Comparing crystals of space group R3m by minimum optical phonon frequency and maximum zone-centre phonon frequency without LO shift

The following table holds results for 13 crystals of space group R3m, namely their minimum optical phonon frequency and maximum zone-centre phonon frequency without LO shift. These were computed with SevenNet-l3i5 in SevenNet 0.13.0.

```
crystal     min. optical phonon at Γ (cm⁻¹)  max. phonon at Γ, no LO shift (cm⁻¹)
Al5As2P3                                 54                                 425.4
K2Nb2Se3O3                              -52                                 411.8
MgZn4S5                                  44                                 382.6
Al4GaAs5                                 46                                 360.3
Na2V2S3O3                              -138                                 781.8
AlGa6As4P3                               34                                 351.1
Sc2Zn3O6                                 63                                 646.1
GaIn3As2N2                               20                                 518.2
SnPb3                                    16                                 131.1
Zn3CdSe3S                                54                                 261.8
Hf2TaNb2C5                               72                                 648.9
ZrTi2Cr2N5                               61                                 623.2
Li3VTe3S                                 12                                 471.0
```

There is no clear connection here between the maximum zone-centre phonon frequency without LO shift and the minimum optical phonon frequency. Taken together, the 3 crystals in the table that contain oxygen have a mean maximum zone-centre phonon frequency without LO shift of 613.2 cm⁻¹. For the other crystals, the mean is 417.4 cm⁻¹. The highest maximum zone-centre phonon frequency without LO shift in the table belongs to Na2V2S3O3 (781.8 cm⁻¹), and the lowest to SnPb3 (131.1 cm⁻¹). When reading the table of phonon frequencies, treat a negative value as an imaginary frequency. Its presence shows that this form of the structure is not stable. The calculations describe the crystals as given, but they do not establish that all of them can be made. Some have so far existed only on paper.